## Results for crystals of the CdI2 type that contain carbon: volume per atom and lattice parameter c

The table below lists the volume per atom and lattice parameter c of 7 crystals of the CdI2 type that contain carbon, calculated with r2SCAN in VASP.

| crystal | volume per atom (Å³) | c (Å) |
|---|---|---|
| Sc2C | 18.1 | 5.665 |
| Nb2C | 14.1 | 4.981 |
| Ta2C | 13.8 | 4.946 |
| Mo2C | 12.5 | 4.650 |
| W2C | 12.5 | 4.643 |
| V2C | 10.8 | 4.501 |
| Cr2C | 9.7 | 4.228 |

Among the entries, Sc2C has the largest volume per atom, at 18.1 Å³, and Cr2C has the smallest volume per atom, at 9.7 Å³. The data suggest that volume per atom and lattice parameter c are linked, in the sense that a larger lattice parameter c is mostly found together with a larger volume per atom.